This page collects the calculated band gaps of 10 crystals of space group P31m, obtained with LDA in CP2K. The geometries used here were relaxed with PBE beforehand. The mean atomic mass column is derived from the formula, not computed. LDA tends to give band gaps below the measured values.

\begin{tabular}{lrr}
\hline
crystal & mean atomic mass (u) & band gap (eV) \\
\hline
Si6GeC5 & 25.1 & 1.488 \\
Al5InN6 & 27.8 & 2.983 \\
Al5GaP6 & 32.5 & 1.573 \\
AlGa5N6 & 38.3 & 2.050 \\
Al5GaAs3P3 & 43.5 & 1.254 \\
Ga6AsN5 & 46.9 & 0.737 \\
Mg6Te2SeS3 & 48.0 & 1.562 \\
Mg2Zn3SnSe3S3 & 58.0 & 0.721 \\
Al3In3Sb2AsP3 & 69.7 & 0.000 \\
Ga6Sb3AsP2 & 76.7 & 0.000 \\
\hline
\end{tabular}

In most cases, a crystal with a larger band gap has a lower mean atomic mass. AlGa5N6 and Si6GeC5 are an exception. With 2.050 eV against 1.488 eV, AlGa5N6 has the larger band gap, yet its mean atomic mass of 38.3 u is higher than the 25.1 u of Si6GeC5. Of the crystals, 4 contain arsenic. Their mean band gap is 0.498 eV, against 1.730 eV for the others.